## Calculated effective electron mass and minimum direct gap of crystals of four elements

For 16 crystals of four elements we calculated the effective electron mass and minimum direct gap with optB88-vdW in SIESTA. The values are set out in the following table. The crystal structures were relaxed beforehand with PBE+D3(BJ).

```
crystal            electron mass (mₑ)  minimum direct gap (eV)
Ga4TeSeS2 (P3m1)                  0.1                    0.299
Al2CdSiO6 (P-3m1)                 0.4                    0.385
BiSbTeSe2 (R3m)                   0.1                    0.396
BiSbTe2S (R3m)                    0.3                    0.545
GaInSeS (P-6m2)                   0.1                    0.549
NbAlAs2Br2 (Pm)                   0.5                    0.645
W3MoTe4Se4 (Cm)                   0.5                    0.844
Li2NbPS6 (R3)                     1.3                    0.866
HfZnAl2O6 (P-3m1)                 1.6                    1.179
MgAl2SiO6 (P-3m1)                 0.5                    1.370
Al4TeSeS2 (P3m1)                  0.6                    1.374
W3MoSe2S6 (Cm)                    0.6                    1.448
Cu2WSe2S2 (Cmm2)                  1.0                    1.505
AlGaSeS (P3m1)                    0.6                    1.698
LaNbN2Cl2 (R3m)                   1.6                    1.844
Al2AsPO8 (P222)                   0.8                    3.607
```

Of the crystals listed, Al2AsPO8 has the largest minimum direct gap (3.607 eV) and Ga4TeSeS2 the smallest (0.299 eV). On the whole, crystals with a larger minimum direct gap also have a larger effective electron mass. AlGaSeS and HfZnAl2O6 are an exception: the minimum direct gap of AlGaSeS is larger (1.698 eV against 1.179 eV), but its effective electron mass of 0.6 mₑ is smaller than that of HfZnAl2O6 (1.6 mₑ).